Calculations with PBEsol in Elk 10.4.9 give the band gaps of 6 crystals of space group R-3, collected in the table below. Before these calculations, the crystal structures had been relaxed with PBE. Unlike the other columns, the mean atomic mass needs no calculation, since the formula alone fixes it.

<table>
<tr><th>crystal</th><th>band gap (eV)</th><th>mean atomic mass (u)</th></tr>
<tr><td>Si</td><td>0.0</td><td>28</td></tr>
<tr><td>AlGaO3</td><td>3.7</td><td>29</td></tr>
<tr><td>LiNbO3</td><td>3.9</td><td>30</td></tr>
<tr><td>ZnSnCl6</td><td>1.7</td><td>50</td></tr>
<tr><td>LiBiO3</td><td>1.1</td><td>53</td></tr>
<tr><td>ZnPbCl6</td><td>0.8</td><td>61</td></tr>
</table>

LiNbO3 tops the list for band gap with 3.9 eV, while Si comes last with 0.0 eV. Knowing the band gap of a crystal here says little about its mean atomic mass. Split the table in two. The 3 crystals that contain oxygen average 2.9 eV in band gap, the remainder 0.8 eV.